### Calculated electron affinity and minimum direct gap of films that contain tellurium

The electron affinity and minimum direct gap of 12 films that contain tellurium were calculated with HSE03 by means of VASP. The values are reported in the table below. The structures used here had previously been relaxed with PBEsol.

```
crystal            crystal structure                    film  electron affinity (eV)  minimum direct gap (eV)
Zn2TeS(11-20)                   P3m1                   4.0 Å                   2.644                    3.692
Zn5TeSe2S2(100)                 Imm2                   4.0 Å                   2.965                    2.606
Pb5TeSe2S2(11-20)               R-3m                   8.6 Å                   3.440                    1.536
Cd2TeS(11-20)                      –  8 Å, Te at the surface                   3.517                    2.577
Ge2SnTe3(010)                     Cm                   4.2 Å                   3.749                    0.977
Pb2TeS(110)                   P4/mmm                  12.6 Å                   3.772                    0.822
PbTe(100)                  NiAs type                   8.9 Å                   3.813                    1.308
CdTe(10-10)                 wurtzite                  15.9 Å                   3.813                    1.781
HgTe(10-10)                 wurtzite                   8.0 Å                   4.041                    1.133
GeSnTeSe(11-20)                  R3m                   6.3 Å                   4.100                    0.776
GeSnTe2(010)                      Cm                   6.4 Å                   4.164                    0.721
Hg3Te2Se(100)                  I-4m2                   9.1 Å                   4.316                    0.981
```

Among the crystals listed, Hg3Te2Se(100) has the largest electron affinity, at 4.316 eV, whereas the smallest electron affinity, 2.644 eV, belongs to Zn2TeS(11-20). The minimum direct gap and the electron affinity are broadly related in the opposite sense, a larger minimum direct gap usually going with a smaller electron affinity. Comparison of HgTe(10-10) with Pb2TeS(110) shows a departure from this pattern. The minimum direct gap of HgTe(10-10) is larger (1.133 eV compared with 0.822 eV), whereas its electron affinity is larger (4.041 eV compared with 3.772 eV). A similar exception is presented by PbTe(100) relative to Ge2SnTe3(010). The minimum direct gap of PbTe(100) is larger (1.308 eV against 0.977 eV), while its electron affinity is larger, with 3.813 eV compared with 3.749 eV. Averaged over the 5 crystals that contain sulfur, the electron affinity amounts to 3.268 eV. For the rest of the table the corresponding mean is 3.999 eV.